With LDA in GPAW, the formation energy and band gap were calculated for 10 crystals that contain oxygen. The table collects the results. No calculation is needed for the mean atomic mass, which follows from the formula alone.

```json
[
  {"crystal": "Mg3SiO", "structure": "Pm-3m", "mean atomic mass (u)": 23.40, "formation energy (eV/atom)": -1.1573, "band gap (eV)": 0.00},
  {"crystal": "NiPdSeO", "structure": "R3m", "mean atomic mass (u)": 65.02, "formation energy (eV/atom)": -0.4176, "band gap (eV)": 0.00},
  {"crystal": "ZrGeO4", "structure": "Pmmn", "mean atomic mass (u)": 37.98, "formation energy (eV/atom)": -2.7152, "band gap (eV)": 1.26},
  {"crystal": "MgO", "structure": "rock salt", "mean atomic mass (u)": 20.15, "formation energy (eV/atom)": -3.0566, "band gap (eV)": 5.03},
  {"crystal": "NiO2", "structure": "R-3m", "mean atomic mass (u)": 30.23, "formation energy (eV/atom)": -0.9686, "band gap (eV)": 0.86},
  {"crystal": "Cs2NbSbO6", "structure": "Fm-3m", "mean atomic mass (u)": 57.65, "formation energy (eV/atom)": -2.1988, "band gap (eV)": 1.57},
  {"crystal": "BaSrZr2O6", "structure": "Amm2", "mean atomic mass (u)": 50.34, "formation energy (eV/atom)": -3.6627, "band gap (eV)": 3.24},
  {"crystal": "AlGaO3", "structure": "C2/m", "mean atomic mass (u)": 28.94, "formation energy (eV/atom)": -2.7437, "band gap (eV)": 3.37},
  {"crystal": "B6O", "structure": "R-3m", "mean atomic mass (u)": 11.55, "formation energy (eV/atom)": -0.8011, "band gap (eV)": 2.01},
  {"crystal": "NaSbO3", "structure": "R3c", "mean atomic mass (u)": 38.55, "formation energy (eV/atom)": -1.8836, "band gap (eV)": 1.67}
]
```

Sorting by band gap brings out a trend: the formation energy is mostly lower where the band gap is larger, even if not in every case. For B6O and ZrGeO4 the tendency is reversed: band gap 2.01 eV against 1.26 eV, formation energy −0.8011 eV/atom against −2.7152 eV/atom, so B6O has the larger band gap but the higher formation energy. The highest formation energy in the table belongs to NiPdSeO, at −0.4176 eV/atom, and the lowest to BaSrZr2O6, at −3.6627 eV/atom. Usually, LDA underestimates band gaps relative to measured ones.